Using VASP 6.6.1 with HSE06, we computed the band gaps of 11 crystals that contain sulfur. The table gives the values. Structure relaxation had been done in advance, with PBE+D3(BJ). The mean atomic mass in the table was taken from the formula, not calculated.

```
crystal            band gap (eV)  mean atomic mass (u)
Bi2Sb2Te3S3 (R3m)           0.62                   114
Sb4Te2SeS3 (Pm)             0.86                    92
In2SeS (P6_3mc)             1.40                    85
Sn2TeSeS2 (P3m1)            0.00                    85
HfWS4 (P-6m2)               0.00                    82
Se5S (C2)                   1.36                    71
ZrSnS4 (P-3m1)              1.58                    56
CeZrS2O2 (R3m)              2.18                    55
Al2AsPSe4S4 (P2)            2.25                    50
Al4SeS3 (P3m1)              2.06                    35
SiS2 (I-42d)                3.87                    31
```

Crystals with a higher mean atomic mass mostly had a smaller band gap, though not in every case. Comparing Sb4Te2SeS3 with HfWS4 gave an exception. Sb4Te2SeS3 had a higher mean atomic mass, 92 u against 82 u, and still a band gap that was larger, 0.86 eV against 0.00 eV. The 3 crystals that contain tellurium had a mean band gap of 0.49 eV, the others one of 1.84 eV.